Listed below are 6 sheets that contain selenium together with their minimum direct gap, energy above the bulk, mean nearest-neighbour distance and layer spacing, each obtained from a PBEsol+D3 calculation in GPAW 26.7.0.

| crystal | form | minimum direct gap (eV) | energy above the bulk (J/m²) | mean nearest-neighbour distance (Å) | layer spacing (Å) |
|---|---|---|---|---|---|
| BiSbTe2Se | 2 layers | 0.441 | 0.6 | 2.9567 | 9.630 |
| Al2SeS | 3 layers | 2.365 | 0.3 | 2.3750 | 7.968 |
| GaTlTeSe | 2 layers | 0.735 | 0.5 | 2.6321 | 8.131 |
| SnSe2 | 3 layers | 0.898 | 0.4 | 2.7062 | 5.876 |
| SnSeS | 2 layers | 1.180 | 0.4 | 2.6208 | 5.795 |
| Ga2TeSe | 4 layers | 0.457 | 0.4 | 2.4913 | 8.068 |

In terms of minimum direct gap, Al2SeS (2.365 eV) and BiSbTe2Se (0.441 eV) mark the two ends of the range. The energy above the bulk and the minimum direct gap broadly move in opposite directions: entries whose energy above the bulk is higher mostly have a minimum direct gap that is smaller.

An exception is GaTlTeSe compared with Ga2TeSe: although the energy above the bulk of GaTlTeSe is higher (0.5 J/m² against 0.4 J/m²), its minimum direct gap is larger (0.735 eV against 0.457 eV). Among the crystals that contain tellurium, 3 in all, the mean minimum direct gap comes to 0.544 eV, whereas the other entries give a mean of 1.481 eV.